### Mean nearest-neighbour distance and maximum zone-centre phonon frequency without LO shift of crystals that contain platinum

The table lists mean nearest-neighbour distance and maximum zone-centre phonon frequency without LO shift for 8 crystals that contain platinum. We compute every value with r2SCAN, running VASP.

| crystal | mean nearest-neighbour distance (Å) | max. phonon at Γ, no LO shift (cm⁻¹) |
|---|---|---|
| ThPt3 (Cu3Au type) | 2.9835 | 140.1 |
| ScPt2Sn (Heusler) | 2.8481 | 210.3 |
| Cd2Pt (antifluorite) | 2.7692 | 136.4 |
| Fe2PtPb (F-43m) | 2.7498 | 167.5 |
| NiPt3 (Cu3Au type) | 2.7258 | 204.3 |
| NbPtSi (Pnma) | 2.4858 | 425.0 |
| Pt2P (antifluorite) | 2.4773 | 232.4 |
| PtO (P4_2/mmc) | 2.0500 | 643.6 |

When the mean nearest-neighbour distance goes up, the maximum zone-centre phonon frequency without LO shift mostly goes down. Not every pair follows it. ScPt2Sn has a mean nearest-neighbour distance of 2.8481 Å and Fe2PtPb one of 2.7498 Å, but the maximum zone-centre phonon frequency without LO shift of ScPt2Sn is 210.3 cm⁻¹, which is higher than the 167.5 cm⁻¹ of Fe2PtPb.